# Mean nearest-neighbour distance and degree of spin polarisation near the Fermi level for a set of crystals with the cubic perovskite structure that contain oxygen

Below are mean nearest-neighbour distance and degree of spin polarisation near the Fermi level of 18 crystals with the cubic perovskite structure that contain oxygen. They come from PBEsol calculations run in VASP 6.6.1.

```
crystal,mean nearest-neighbour distance (Å),degree of spin polarisation (%)
FePbO3,2.0701,3.87
VPbO3,2.0836,16.42
LuVO3,2.0263,20.10
LaVO3,2.0796,22.86
GaFeO3,1.9924,23.60
LaMnO3,2.0782,27.92
NdFeO3,2.0397,58.20
GaCoO3,1.9728,63.11
YFeO3,2.0159,68.62
MgCrO3,1.9887,68.64
SrCoO3,2.0436,75.26
CaCoO3,2.0054,76.58
MgCoO3,1.9732,79.11
PaBaO3,2.4040,84.49
NdCuO3,2.0423,87.82
SmAuO3,2.1960,92.25
NdCrO3,2.0516,98.83
TiVO3,2.0536,99.29
```

Of all entries, PaBaO3 has the largest mean nearest-neighbour distance (2.4040 Å). GaCoO3 has the smallest (1.9728 Å). No clear pattern links the mean nearest-neighbour distance to the degree of spin polarisation near the Fermi level in this set. Each step down the group in MgCoO3 1.9732 Å, CaCoO3 2.0054 Å, SrCoO3 2.0436 Å brings a rise in the mean nearest-neighbour distance.